The bulk modulus and shear modulus of crystals of four elements

The table below collects the bulk modulus and shear modulus of 14 crystals of four elements, all of which were calculated with MACE-MPA-0 in MACE.

| crystal | bulk modulus (GPa) | shear modulus (GPa) |
|---|---|---|
| ErCoCuB2 (I-4m2) | 155.26 | 88.2 |
| TiTaWN3 (Pm) | 335.67 | 133.9 |
| Ti3Ta2CuRh4 (P4mm) | 193.30 | 59.0 |
| LaY2ScO6 (R3) | 128.63 | 60.1 |
| Li2Mn3CdO8 (R-3m) | 93.21 | 45.9 |
| CaMgTi2P4 (P4/mmm) | 82.28 | 47.7 |
| Sc2TiBiO6 (R3) | 136.60 | 49.4 |
| LuY2ScO6 (R3) | 146.18 | 70.3 |
| LuV2BiO8 (I-4) | 139.87 | 52.3 |
| TiTaAl9Mo (Fmm2) | 147.76 | 93.6 |
| NiPd3Pt2Ge3 (Pm) | 163.07 | 37.9 |
| ScAlGa2N4 (Cmmm) | 198.08 | 107.6 |
| AlB3P2N2 (P3m1) | 175.45 | 84.4 |
| In6Sb3As2P (Cm) | 41.71 | 16.2 |

Within this set, TiTaWN3 has the highest shear modulus, at 133.9 GPa, whereas In6Sb3As2P has the lowest shear modulus, at 16.2 GPa. There is a general tendency for the shear modulus to increase along with the bulk modulus: a higher bulk modulus usually goes together with a higher shear modulus. The comparison between NiPd3Pt2Ge3 and LaY2ScO6 does not fit this picture. The bulk modulus of NiPd3Pt2Ge3 is 163.07 GPa, higher than the 128.63 GPa of LaY2ScO6, but the shear modulus of NiPd3Pt2Ge3 is lower, at 37.9 GPa compared with 60.1 GPa.